# Computed maximum zone-centre phonon frequency without LO shift and minimum optical phonon frequency for crystals that contain hydrogen

For 10 crystals that contain hydrogen, the table lists maximum zone-centre phonon frequency without LO shift and minimum optical phonon frequency. These are calculated values, obtained with PET-MAD-S 1.6+D3(BJ) in UPET 0.3.1. The mean atomic mass isn't a calculated result, of course: it follows directly from the formula.

<table>
<tr><th>crystal</th><th>structure</th><th>max. phonon at Γ, no LO shift (cm⁻¹)</th><th>min. optical phonon at Γ (cm⁻¹)</th><th>mean atomic mass (u)</th></tr>
<tr><td>KV2HO6</td><td>R3</td><td>1263</td><td>-1479.33</td><td>23.8</td></tr>
<tr><td>SrZnH2F2</td><td>Cmmm</td><td>1336</td><td>-910.40</td><td>32.2</td></tr>
<tr><td>ScH4NF4</td><td>I4/mcm</td><td>3444</td><td>-493.63</td><td>13.9</td></tr>
<tr><td>NaLi3H8N4</td><td>C2</td><td>3498</td><td>-76.34</td><td>6.7</td></tr>
<tr><td>HgH4C3NF2</td><td>P-1</td><td>3196</td><td>39.96</td><td>26.6</td></tr>
<tr><td>MgZnH2F2</td><td>Cmmm</td><td>1476</td><td>90.21</td><td>21.6</td></tr>
<tr><td>AgHF2</td><td>R-3m</td><td>1480</td><td>109.73</td><td>36.7</td></tr>
<tr><td>SrGaSiH</td><td>P3m1</td><td>1123</td><td>132.24</td><td>46.6</td></tr>
<tr><td>LiAsH6</td><td>R-3</td><td>1895</td><td>258.37</td><td>11.0</td></tr>
<tr><td>AlH3</td><td>R-3c</td><td>2090</td><td>310.94</td><td>7.5</td></tr>
</table>

NaLi3H8N4 has the highest maximum zone-centre phonon frequency without LO shift in the table, at 3498 cm⁻¹, and SrGaSiH the lowest, at 1123 cm⁻¹. In most cases a higher mean atomic mass goes with a lower maximum zone-centre phonon frequency without LO shift, although there are exceptions. AgHF2 has a higher mean atomic mass than KV2HO6 (36.7 u against 23.8 u), but its maximum zone-centre phonon frequency without LO shift, 1480 cm⁻¹, is higher than that of KV2HO6, 1263 cm⁻¹. If you take the 3 crystals that contain nitrogen, their mean maximum zone-centre phonon frequency without LO shift comes to 3379 cm⁻¹, against 1523 cm⁻¹ for the remainder.

Imaginary phonon frequencies are given as negative numbers in the table. A negative value therefore means the structure isn't stable in this form.